The 9 crystals that contain aluminium in the table are listed with their band gap and effective electron mass. These were obtained from calculations with rev-vdW-DF2 in Quantum ESPRESSO. The mean atomic mass is not a calculated result. It follows from the formula.

```
crystal,structure,band gap (eV),mean atomic mass (u),electron mass (mₑ)
AlSiPS,P3m1,0.88,29.53,0.50
AlAsPN,P3m1,0.62,36.72,0.47
AlBAs2,Pmm2,0.37,46.91,0.40
AlB3N4,Imm2,2.74,14.43,0.50
AlBCO,P3m1,1.30,16.45,0.51
AlTlBr4,C2/m,2.49,91.83,0.77
AlSbO3,P4mm,1.15,39.35,0.33
AlInTeSe,P3m1,0.34,87.09,0.11
AlBP2,Pmm2,0.49,24.93,0.43
```

Highest value of band gap: AlB3N4, 2.74 eV. Lowest value: AlInTeSe, 0.34 eV. A larger band gap generally goes with a larger effective electron mass. AlSbO3 and AlAsPN run against this tendency. AlSbO3 has the larger band gap, 1.15 eV against 0.62 eV, but its effective electron mass, 0.33 mₑ, is smaller than the 0.47 mₑ of AlAsPN.